This table holds calculated mean nearest-neighbour distance and maximum atomic spin moment for 11 crystals of space group Pm-3m. The method is PBE, and the program is VASP.

```json
[
  {"crystal": "Cu3RhN", "mean nearest-neighbour distance (Å)": 2.09, "max. spin moment of an atom (μB)": 0.3},
  {"crystal": "Co3PbC", "mean nearest-neighbour distance (Å)": 2.11, "max. spin moment of an atom (μB)": 0.7},
  {"crystal": "Mg3NiO4", "mean nearest-neighbour distance (Å)": 2.11, "max. spin moment of an atom (μB)": 1.0},
  {"crystal": "Gd3AlB", "mean nearest-neighbour distance (Å)": 2.73, "max. spin moment of an atom (μB)": 6.8},
  {"crystal": "MgCo3C", "mean nearest-neighbour distance (Å)": 2.04, "max. spin moment of an atom (μB)": 0.4},
  {"crystal": "Gd3TiC", "mean nearest-neighbour distance (Å)": 2.71, "max. spin moment of an atom (μB)": 7.0},
  {"crystal": "ScHfCo2", "mean nearest-neighbour distance (Å)": 2.70, "max. spin moment of an atom (μB)": 0.8},
  {"crystal": "Eu3FeO", "mean nearest-neighbour distance (Å)": 2.67, "max. spin moment of an atom (μB)": 6.5},
  {"crystal": "MnCd3O4", "mean nearest-neighbour distance (Å)": 2.36, "max. spin moment of an atom (μB)": 4.5},
  {"crystal": "Fe3HgC", "mean nearest-neighbour distance (Å)": 2.13, "max. spin moment of an atom (μB)": 2.2},
  {"crystal": "Fe3PdN", "mean nearest-neighbour distance (Å)": 2.09, "max. spin moment of an atom (μB)": 2.6}
]
```

Maximum atomic spin moment ranges from 0.3 μB for Cu3RhN to 7.0 μB for Gd3TiC. Crystals with a larger maximum atomic spin moment mostly have a larger mean nearest-neighbour distance as well. Fe3PdN and ScHfCo2 break the pattern. The maximum atomic spin moment of Fe3PdN is larger (2.6 μB against 0.8 μB), but its mean nearest-neighbour distance is smaller (2.09 Å against 2.70 Å). For the 3 crystals that contain cobalt, the mean maximum atomic spin moment comes to 0.6 μB. The remaining crystals give 3.9 μB.